For 16 crystals that contain copper, the maximum zone-centre phonon frequency without LO shift, Grüneisen parameter, bulk modulus and Young's modulus given below were calculated with PET-OMAD-S using UPET 0.3.1.

| crystal | structure | max. phonon at Γ, no LO shift (cm⁻¹) | Grüneisen parameter at 300 K | bulk modulus (GPa) | Young's modulus (GPa) |
|---|---|---|---|---|---|
| Cu2Pt | cubic Laves | 394 | 2.678 | 202 | 171.40 |
| Ca2CuO3 | Immm | 650 | 1.657 | 119 | 169.13 |
| NiCu3 | P-6m2 | 278 | 2.008 | 168 | 164.78 |
| AlCuPt | Imm2 | 281 | 2.359 | 173 | 163.60 |
| ScCu2Si2 | I4/mmm | 519 | 1.671 | 123 | 156.15 |
| TiAlCu | I4mm | 301 | 1.714 | 119 | 151.40 |
| HfAlCu2 | Heusler | 253 | 1.847 | 133 | 115.32 |
| GaCuS2 | I-42d | 351 | 0.939 | 83 | 90.06 |
| Al2Cu | Cmcm | 345 | 2.419 | 97 | 89.91 |
| CuS2 | Pa-3 | 511 | 1.593 | 92 | 80.91 |
| Cu3PSe4 | P-43m | 331 | 0.923 | 73 | 74.03 |
| CuSe2 | Pa-3 | 243 | 1.318 | 77 | 62.89 |
| CuGeP2 | I-42d | 361 | 0.622 | 91 | 55.98 |
| Cu2SiO3 | Cmc2_1 | 1008 | 0.445 | 61 | 51.72 |
| TlCu2S2 | I4/mmm | 286 | 1.659 | 48 | 50.79 |
| AlCuAg | half-Heusler | 243 | 1.821 | 94 | 25.36 |

Crystals with a higher bulk modulus mostly have a larger Grüneisen parameter as well. The tendency does not hold for CuGeP2 and TlCu2S2. Although CuGeP2 has the higher bulk modulus, 91 GPa compared with 48 GPa, its Grüneisen parameter of 0.622 is smaller than the 1.659 of TlCu2S2. The 5 crystals that contain aluminium have a mean Grüneisen parameter of 2.032, the others one of 1.410. The Grüneisen parameter ranges from 0.445 for Cu2SiO3 to 2.678 for Cu2Pt. CuS2 and CuGeP2 show that a similar bulk modulus need not mean a similar Grüneisen parameter. The bulk moduli are 92 GPa and 91 GPa, the Grüneisen parameters 1.593 and 0.622.